For 12 crystals of four elements, the density, mean nearest-neighbour distance and formation energy were computed at the r2SCAN level in GPAW and are listed here.

```
crystal      structure  density (g/cm³)  mean nearest-neighbour distance (Å)  formation energy (eV/atom)
SrTi2PbO6       P4/mmm              6.7                                 2.12                       -2.97
K2LiScCl6        Fm-3m              2.3                                 2.69                       -2.33
Hf3TiNb2N6       P-3m1             10.7                                 2.21                       -1.65
NaAs3H2O9          P-1              3.7                                 1.56                       -1.31
Hf2Ta2NbC5        Imm2             12.4                                 2.25                       -0.91
KAgGeS3           P2_1              3.5                                 2.41                       -0.70
Al8CoNi4Rh        P2/m              5.5                                 2.43                       -0.69
HfCo6Si3Ge3      P-6m2              8.7                                 2.38                       -0.34
TiTaNb2Co8         R3m             10.0                                 2.46                       -0.05
AlGaBi2Sb4       I-42m              5.8                                 2.78                        0.09
SiGeSn2Te8        Pmmm              5.8                                 2.80                        0.19
Si3GeSnC3           Pm              4.6                                 1.99                        0.29
```

Hf2Ta2NbC5 came out with the highest density, 12.4 g/cm³, while K2LiScCl6 had the lowest density, 2.3 g/cm³. In this table, the density and the mean nearest-neighbour distance showed no clear relation to each other.